PET-OMAD-S calculations in UPET 0.3.1 supplied the isotopically pure lattice thermal conductivity at 300 K and Grüneisen parameter of the 6 crystals that contain tin in the following table. Mean atomic masses were obtained from the formulae rather than computed.

```
crystal      structure  mean atomic mass (u)  lattice thermal conductivity at 300 K, single isotopes (W/(m K))  Grüneisen parameter at 300 K
Si7Sn             Amm2                  39.4                                                                33                           0.4
ScAuSn    half-Heusler                 120.2                                                                 9                           1.8
SnC        zinc blende                  65.4                                                               241                           0.9
HfNiSn    half-Heusler                 118.6                                                                15                           1.5
MgSnB2O6           R-3                  26.1                                                                15                           1.1
Si3Sn              R3m                  50.7                                                                39                           0.5
```

The isotopically pure lattice thermal conductivity at 300 K and the Grüneisen parameter broadly run against each other: crystals whose isotopically pure lattice thermal conductivity at 300 K is higher mostly have a smaller Grüneisen parameter. The tendency fails for SnC relative to Si7Sn: the isotopically pure lattice thermal conductivity at 300 K is higher for SnC (241 W/(m K), as against 33 W/(m K)), whereas the Grüneisen parameter is larger (0.9, as against 0.4). The largest Grüneisen parameter belongs to ScAuSn (1.8) and the smallest to Si7Sn (0.4).